# Outward shift of the neighbours, maximum shift of a host atom and defect formation energy across point defects in crystals that contain germanium

The following table gathers the outward shift of the neighbours, maximum shift of a host atom and defect formation energy of 12 point defects in crystals that contain germanium. All values come from calculations with PBE, carried out in GPAW.

```
crystal   crystal structure                                                                               defect  mean outward shift of neighbours (Å)  max. shift of a host atom (Å)  defect formation energy (eV)
SiGe4C                 P3m1                                                   Si-on-C antisite, cell of 24 atoms                                 0.345                          0.345                         -1.95
Si5GeN8                  Pm                                           Si vacancy (site 4 of 5), cell of 27 atoms                                 0.083                          0.148                         11.13
GeO2               I4_1/amd                                                          O vacancy, cell of 29 atoms                                 0.044                          0.195                          1.73
Ti5Ge3             P6_3/mcm                                           Ti vacancy (8-fold site), cell of 31 atoms                                -0.065                          0.099                          2.21
MoGe2                  Pnma                                           Ge vacancy (8-fold site), cell of 23 atoms                                -0.071                          0.225                          2.20
GeSnO4                 Cmmm                                  O vacancy (next to 1 Ge and 2 Sn), cell of 23 atoms                                -0.085                          0.180                          3.60
Si2Ge3Sn               P3m1                                                  Ge-on-Sn antisite, cell of 24 atoms                                -0.116                          0.140                         -0.26
Si5Ge3                 C2/c                                 Ge vacancy (next to 1 Ge and 3 Si), cell of 31 atoms                                -0.152                          0.229                          3.32
SiGe2Sn                P3m1                                           Ge vacancy (site 2 of 4), cell of 31 atoms                                -0.252                          0.300                          2.23
Si3Ge4Sn               Amm2   Ge vacancy (next to 4 Si), −2% biaxial strain in the (001) plane, cell of 31 atoms                                -0.333                          0.414                          3.16
Ge2Sn                 P-3m1                                          Ge vacancy (next to 4 Ge), cell of 23 atoms                                -0.373                          0.644                          2.02
SiGe7                 P-42m  Ge vacancy (site 1 of 3), −1.5% biaxial strain in the (001) plane, cell of 31 atoms                                -0.375                          0.522                          2.41
```

Comparing the outward shift of the neighbours with the defect formation energy, we find no clear pattern connecting the two for these crystals. In the table, the Si vacancy in Si5GeN8 has the highest defect formation energy and the Si-on-C antisite in SiGe4C the lowest, with values of 11.13 eV and -1.95 eV respectively. We treat the defects as neutral, with energies that refer to exchanging atoms with the pure elements.